For 11 films that contain oxygen, the minimum direct gap and ionisation energy were calculated with HSE06 in VASP 6.6.1, and the results are collected below. The crystal structures had been relaxed beforehand with a different method, r2SCAN.

| crystal | crystal structure | film | minimum direct gap (eV) | ionisation energy (eV) |
|---|---|---|---|---|
| SrCaTi2O6(100) | I-42m | 5.4 Å | 4.773 | 6.56 |
| ZrGeO4(010) | P2_1/c | 9.3 Å | 4.636 | 8.71 |
| WO3(100) | P4/ncc | 5.2 Å | 4.352 | 9.49 |
| ScNbO4(001) | P2/c | 7.6 Å | 4.274 | 7.50 |
| GeO2(001) | P4_12_12 | 7.2 Å | 3.972 | 9.17 |
| ScInO3(11-20) | P3m1 | 6.7 Å | 3.388 | 6.11 |
| CdO(001) | rock salt | 7.1 Å | 2.429 | 5.65 |
| MgCd3O4(010) | Amm2 | 8.6 Å | 1.935 | 6.15 |
| Ag2O(111) | Pn-3m | 8.1 Å | 1.529 | 5.76 |
| Cu2O(311) | Pn-3m | 7.6 Å | 0.905 | 5.70 |
| CuBiSeO(100) | P4/nmm | 9.7 Å | 0.709 | 4.72 |

Crystals with a larger minimum direct gap tend to have a higher ionisation energy as well. SrCaTi2O6(100) and GeO2(001) provide a counterexample. The minimum direct gap of SrCaTi2O6(100) is larger (4.773 eV against 3.972 eV), but the ionisation energy of SrCaTi2O6(100) is lower (6.56 eV against 9.17 eV).

Although the minimum direct gap of WO3(100) (4.352 eV) is close to that of ScNbO4(001) (4.274 eV), their ionisation energies differ clearly: 9.49 eV against 7.50 eV. At 9.49 eV, the ionisation energy of WO3(100) is the highest in the table. At the other end stands CuBiSeO(100), whose ionisation energy of 4.72 eV is the lowest.